The table below lists the density, volume per atom and formation energy of 10 crystals of space group Amm2, calculated with PBE in CP2K. Keep in mind that the mean atomic mass comes from the formula alone, not from the calculations.

| crystal | density (g/cm³) | volume per atom (Å³) | formation energy (eV/atom) | mean atomic mass (u) |
|---|---|---|---|---|
| Pd2Pt4Si3 | 13.5 | 14.724 | -0.6057 | 120 |
| Y2GaSn2Bi | 7.1 | 27.210 | -0.4905 | 116 |
| In4Ag3 | 8.2 | 22.746 | 0.0040 | 112 |
| Cd4TeSe3 | 5.3 | 31.775 | -0.5738 | 102 |
| Si2Pb3C3 | 7.0 | 21.116 | 1.0911 | 89 |
| Cd4TeS3 | 4.8 | 28.896 | -0.5723 | 84 |
| AlIn3As4 | 4.9 | 28.182 | -0.2897 | 84 |
| Ni2PtRu3Si3 | 10.0 | 12.893 | -0.4755 | 78 |
| Ta3VO10 | 5.4 | 16.541 | -2.7004 | 54 |
| HfTi2NbSi8 | 5.4 | 15.071 | -0.5227 | 49 |

We see no clear connection between the formation energy and the density among these crystals. The highest formation energy belongs to Si2Pb3C3, at 1.0911 eV/atom. The lowest belongs to Ta3VO10, at -2.7004 eV/atom.